## The mean nearest-neighbour distance and surface energy of films with (11-20) faces

Calculations with SevenNet-0+D3(BJ) in SevenNet 0.13.0 give the mean nearest-neighbour distance and surface energy for each of the 7 films with (11-20) faces in the table.

<table>
<tr><th>crystal</th><th>crystal structure</th><th>film</th><th>mean nearest-neighbour distance (Å)</th><th>surface energy (J/m²)</th></tr>
<tr><td>HgCdSe2(11-20)</td><td>P3m1</td><td>4.4 Å</td><td>2.59</td><td>0.30</td></tr>
<tr><td>Ga5As3P2(11-20)</td><td>R3m</td><td>3.9 Å</td><td>2.38</td><td>0.72</td></tr>
<tr><td>Mg2ZnCdS4(11-20)</td><td>P3m1</td><td>6.0 Å</td><td>2.37</td><td>0.72</td></tr>
<tr><td>CaHfO2F2(11-20)</td><td>R3m</td><td>3.7 Å</td><td>2.07</td><td>0.87</td></tr>
<tr><td>MgSnN2(11-20)</td><td>P3m1</td><td>3.5 Å</td><td>1.97</td><td>1.38</td></tr>
<tr><td>LiAlO2(11-20)</td><td>R-3m</td><td>7.0 Å</td><td>1.88</td><td>2.42</td></tr>
<tr><td>SiC(11-20)</td><td>R3m</td><td>6.2 Å</td><td>1.72</td><td>2.25</td></tr>
</table>

Crystals with a higher surface energy tend to have a smaller mean nearest-neighbour distance, though not without exception. Not every pair follows the tendency. LiAlO2(11-20) has the higher surface energy (2.42 J/m², compared with 2.25 J/m² for SiC(11-20)), yet its mean nearest-neighbour distance is larger (1.88 Å, compared with 1.72 Å). Of the crystals in the table, LiAlO2(11-20) has the highest surface energy (2.42 J/m²) and HgCdSe2(11-20) has the lowest surface energy (0.30 J/m²).